## Crystals that contain magnesium: band gaps

I calculated the band gaps of 12 crystals that contain magnesium with LDA, running Quantum ESPRESSO, and set out the values in the table below. The crystal structures used here had previously been relaxed with PBE. I have included the mean atomic mass for reference. It is taken from the formula, not computed.

```json
[
  {"crystal": "SrMgBr4", "structure": "R-3m", "mean atomic mass (u)": 71.92, "band gap (eV)": 2.342},
  {"crystal": "Mg2Mn2N", "structure": "P4/mmm", "mean atomic mass (u)": 34.50, "band gap (eV)": 0.000},
  {"crystal": "MgZn3O4", "structure": "Pm", "mean atomic mass (u)": 35.56, "band gap (eV)": 1.197},
  {"crystal": "Mg2TiSiO6", "structure": "R3", "mean atomic mass (u)": 22.06, "band gap (eV)": 3.309},
  {"crystal": "MgNi2O4", "structure": "spinel", "mean atomic mass (u)": 29.38, "band gap (eV)": 0.000},
  {"crystal": "MgTiB4", "structure": "Immm", "mean atomic mass (u)": 19.24, "band gap (eV)": 0.000},
  {"crystal": "MgGa2O4", "structure": "R3m", "mean atomic mass (u)": 32.54, "band gap (eV)": 2.268},
  {"crystal": "SrMgPt6O8", "structure": "Pm-3", "mean atomic mass (u)": 88.15, "band gap (eV)": 0.000},
  {"crystal": "MgCdSn2O6", "structure": "R3", "mean atomic mass (u)": 47.01, "band gap (eV)": 1.541},
  {"crystal": "Mg4NbInO8", "structure": "I-4", "mean atomic mass (u)": 30.92, "band gap (eV)": 2.540},
  {"crystal": "MgZn3O4", "structure": "P3m1", "mean atomic mass (u)": 35.56, "band gap (eV)": 1.088},
  {"crystal": "MgPb2TeO6", "structure": "Fm-3m", "mean atomic mass (u)": 66.23, "band gap (eV)": 2.035}
]
```

Between mean atomic mass and band gap the table shows no evident connection.